CP2K calculations at the revPBE+D3(BJ) level gave the minimum direct gaps of the 15 crystals of two elements listed here. All calculations use structures relaxed earlier with PBEsol. Unlike the other columns, the mean atomic mass follows directly from the formula.

| crystal | structure | minimum direct gap (eV) | mean atomic mass (u) |
|---|---|---|---|
| AlP | zinc blende | 3.28 | 29.0 |
| Si3N4 | P6_3/m | 4.57 | 20.0 |
| Ga2O3 | C2/m | 2.37 | 37.5 |
| SiO2 | P3_221 | 6.29 | 20.0 |
| CdTe | wurtzite | 1.00 | 120.0 |
| SiO2 | Ima2 | 6.04 | 20.0 |
| ZnO | zinc blende | 0.79 | 40.7 |
| Al2O3 | C2/m | 4.96 | 20.4 |
| Al2O3 | R-3c | 6.14 | 20.4 |
| MgO | wurtzite | 3.41 | 20.2 |
| In2O3 | Pbcn | 1.01 | 55.5 |
| In2O3 | Pnma | 0.47 | 55.5 |
| In2O3 | R-3c | 1.27 | 55.5 |
| GaN | wurtzite | 1.99 | 41.9 |
| B6P | R-3m | 2.57 | 13.7 |

The minimum direct gap is largest for SiO2 (P3_221) (6.29 eV) and smallest for In2O3 (Pnma) (0.47 eV). The mean atomic mass tends to be lower where the minimum direct gap is larger. One exception: Al2O3 (R-3c) has a larger minimum direct gap than B6P (6.14 eV against 2.57 eV), while its mean atomic mass is higher (20.4 u against 13.7 u). The mean atomic mass of CdTe is 120.0 u, that of In2O3 (Pbcn) 55.5 u, although their minimum direct gap is nearly the same (1.00 eV against 1.01 eV).